### Crystals of space group R-3m: formation energy, density of states near the Fermi level, Fermi velocity and shear modulus

For 11 crystals of space group R-3m, the table gives the formation energy, density of states near the Fermi level, Fermi velocity and shear modulus as calculated with r2SCAN in the unnamed code.

| crystal | formation energy (eV/atom) | DOS within 0.2 eV of the Fermi level (states/eV per atom) | mean Fermi velocity (×10⁵ m/s) | shear modulus (GPa) |
|---|---|---|---|---|
| Ti2AsC | -0.9645 | 0.587 | 3.6 | 87 |
| HfNbSi2 | -0.4178 | 0.541 | 4.2 | 61 |
| TiTaGe2 | -0.2651 | 0.566 | 4.3 | 60 |
| ZrNbSi2 | -0.5017 | 0.544 | 4.0 | 59 |
| SrSi2 | -0.3722 | 0.169 | 4.2 | 46 |
| In2AsP | -0.1269 | 0.512 | 6.8 | 36 |
| SiSn | 0.2521 | 0.182 | 4.5 | 28 |
| In2SbP | -0.0623 | 0.449 | 7.8 | 27 |
| ScInTe2 | -1.0056 | 0.211 | 2.4 | 23 |
| AlAu | -0.2811 | 0.323 | 11.1 | 20 |
| AlIn | 0.2164 | 0.410 | 14.4 | 5 |

Of all crystals listed, Ti2AsC shows the highest shear modulus, at 87 GPa, while AlIn shows the lowest, at 5 GPa. Crystals with a higher shear modulus tend to have a higher density of states near the Fermi level as well, although the trend is not strict.

Compared with AlIn, SrSi2 has a higher shear modulus (46 GPa against 5 GPa) but a lower density of states near the Fermi level (0.169 states/eV per atom against 0.410 states/eV per atom), contrary to the trend. SiSn and AlAu form a further counterexample. Although SiSn has the higher shear modulus (28 GPa versus 20 GPa), it has a lower density of states near the Fermi level, with 0.182 states/eV per atom against 0.323 states/eV per atom for AlAu. Separating the 4 crystals that contain indium from the rest gives mean values of shear modulus of 23 GPa and 52 GPa, respectively.